The table lists the formation energy and minimum optical phonon frequency of 10 crystals of space group Cmmm, calculated at the MACE-MPA-0 level with MACE. The mean atomic mass is fixed by the chemical formula and therefore does not depend on the calculations.

```
crystal       formation energy (eV/atom)  min. optical phonon at Γ (cm⁻¹)  mean atomic mass (u)
Sr3ZrSn2O9                       −2.6818                           −104.8                    49
Ba3HfTi2O9                       −3.3150                           −283.8                    55
NbSi                             −0.3208                           −101.5                    60
Co3Ru                             0.1559                             91.8                    69
SrLi2TaNbSe7                     −0.9149                            −87.6                    77
NbBiSe4                          −0.3641                            −77.1                   103
Ta2Se5                           −0.4258                            −28.1                   108
ZrHf2N                           −0.9153                             77.7                   116
Hf2NbN                           −0.7547                             71.5                   116
AlW7                              0.0014                             38.2                   164
```

With some exceptions, the crystals with a higher mean atomic mass also show a higher minimum optical phonon frequency. This tendency is not without exceptions. Although Ta2Se5 has the higher mean atomic mass (108 u against 69 u for Co3Ru), its minimum optical phonon frequency of −28.1 cm⁻¹ is lower than that of Co3Ru, 91.8 cm⁻¹.

The phonon frequencies are tabulated with imaginary values reported as negative numbers. Any such value signals that the structure is not stable in this configuration.